## Elastic constant C11 and formation energy of crystals that contain lithium

The elastic constant C11 and formation energy shown here were calculated for 12 crystals that contain lithium with SevenNet 0.13.0 at the SevenNet-0 level.

| crystal | structure | C11 (GPa) | formation energy (eV/atom) |
|---|---|---|---|
| Li3Cu | Cu3Au type | 35.94 | 0.015 |
| LiAg | CsCl type | 41.93 | −0.221 |
| CaLi4CdSi2 | R-3m | 81.53 | −0.235 |
| Li2CdGe | Heusler | 41.12 | −0.278 |
| Li2CdSn | Heusler | 29.56 | −0.324 |
| LiGa2Ni | Heusler | 78.55 | −0.392 |
| LiGa2Ir | Heusler | 121.49 | −0.514 |
| Li3LaSbP | P3m1 | 91.17 | −0.924 |
| LiLaSb2 | P4/nmm | 93.81 | −0.924 |
| LiBiO3 | R-3 | 142.37 | −1.235 |
| Li7TiO6 | R3 | 129.36 | −2.069 |
| K2Li2Ta3NbO12 | R3 | 101.04 | −2.616 |

Formation energy and elastic constant C11 mostly change in opposite directions, with higher formation energies going along with lower elastic constants C11. Compare LiAg and Li2CdSn. With −0.221 eV/atom, the formation energy of LiAg is higher than the −0.324 eV/atom of Li2CdSn, yet its elastic constant C11, 41.93 GPa, is higher than 29.56 GPa.